### Crystals of space group Cm that contain nitrogen: minimum direct gaps

Calculated values (r2SCAN, VASP) of the minimum direct gaps are tabulated for 17 crystals of space group Cm that contain nitrogen. Geometries: relaxed earlier with PBE. Mean atomic masses are taken from the formulas, not from the calculations.

| crystal | minimum direct gap (eV) | mean atomic mass (u) |
|---|---|---|
| YAl3N4 | 3.49 | 28.23 |
| YAl3Ga2N6 | 3.13 | 32.78 |
| Al2GaBN4 | 3.54 | 23.82 |
| Y2Sc3InN6 | 1.05 | 42.63 |
| Sc2AlIn2BN6 | 1.79 | 36.78 |
| Sc2AlGa3N6 | 2.40 | 34.18 |
| Y2GaBN4 | 0.81 | 39.30 |
| ScAl3N4 | 4.30 | 22.74 |
| Al2B2PN3 | 1.98 | 18.57 |
| NaAgN2O4 | 2.14 | 27.86 |
| InB2N3 | 2.86 | 29.74 |
| Al3InN4 | 2.63 | 31.47 |
| YSc3Al2N6 | 1.13 | 30.15 |
| YAl2In2N5 | 1.71 | 44.25 |
| Al3Ga3In2N8 | 1.68 | 39.49 |
| Ga2InBN4 | 1.44 | 40.14 |
| ScAlIn4N6 | 1.17 | 51.27 |

A tendency is seen for the mean atomic mass to be lower in crystals whose minimum direct gap is larger. An exception is YAl3Ga2N6: its minimum direct gap is larger than that of Al2B2PN3 (3.13 eV against 1.98 eV), yet its mean atomic mass is higher (32.78 u against 18.57 u). An exception is also observed between Sc2AlIn2BN6 and YSc3Al2N6. With minimum direct gap values of 1.79 eV and 1.13 eV, the larger minimum direct gap belongs to Sc2AlIn2BN6. However, the mean atomic mass of Sc2AlIn2BN6 (36.78 u) is higher than that of YSc3Al2N6 (30.15 u). The largest minimum direct gap in the table is found for ScAl3N4 (4.30 eV), the smallest for Y2GaBN4 (0.81 eV).